### Calculated density of states near the Fermi level and formation energy of crystals that contain bismuth

The table lists the density of states near the Fermi level and formation energy of 15 crystals that contain bismuth. All values were calculated with PBE in VASP.

```
crystal         structure  DOS within 0.2 eV of the Fermi level (states/eV per atom)  formation energy (eV/atom)
HgGeBiAs              R3m                                                        0.6                        0.22
Ni3Cu2AgBi2          Pmm2                                                        0.6                        0.16
CuAg2Bi              Pmm2                                                        0.4                        0.13
AuBiTe2              P3m1                                                        0.3                       -0.01
In2BiP                R3m                                                        0.2                       -0.02
Ag2Bi2Te3S3            Cm                                                        0.3                       -0.03
In2Ni3Bi2            C2/m                                                        0.5                       -0.05
AlBiAsP              P3m1                                                        0.1                       -0.07
Ni2BiSb             P-6m2                                                        0.6                       -0.14
VBiN2F2              Cmmm                                                        0.4                       -0.79
Ba4BiSb              I4mm                                                        0.6                       -0.82
DyPdBi       half-Heusler                                                        2.7                       -0.86
TiRuBi2O6            Pmm2                                                        0.3                       -1.45
LaTiBi2O6            P3m1                                                        0.4                       -1.99
Ca2NbBiO6          P4/mmm                                                        0.1                       -2.13
```

The highest formation energy belongs to HgGeBiAs, with 0.22 eV/atom. The lowest formation energy belongs to Ca2NbBiO6, with -2.13 eV/atom. The formation energy does not tell us much about the density of states near the Fermi level in this table. There is no clear pattern. Taking only the 3 crystals that contain oxygen, the mean formation energy is -1.86 eV/atom. Taking all the others, it is -0.19 eV/atom.